## A computational survey of formation energy and band gap in crystals of space group Fmm2

Using Quantum ESPRESSO 7.5 at the PBE+D3(BJ) level, I obtained the formation energy and band gap for 7 crystals of space group Fmm2, as tabulated below. The mean atomic mass is taken from the formula of each crystal and does not come from the computations.

| crystal | formation energy (eV/atom) | band gap (eV) | mean atomic mass (u) |
|---|---|---|---|
| AlB6N7 | −1.145 | 3.216 | 14 |
| Cd2BrCl3 | −1.104 | 2.698 | 69 |
| Cd2Br3Cl | −1.044 | 2.452 | 83 |
| AlB6PN6 | −0.791 | 0.000 | 15 |
| AlB6AsN6 | −0.678 | 0.000 | 18 |
| AlB6SbN6 | −0.589 | 0.000 | 21 |
| AlB6Sb7 | 0.865 | 0.000 | 67 |

- At the upper end of the formation energy values lies AlB6Sb7 with 0.865 eV/atom. At the lower end lies AlB6N7 with −1.145 eV/atom.
- Across the table, the band gap and the formation energy broadly move in opposite directions.
- The formation energy increases monotonically in the series AlB6PN6 −0.791 eV/atom, AlB6AsN6 −0.678 eV/atom, AlB6SbN6 −0.589 eV/atom.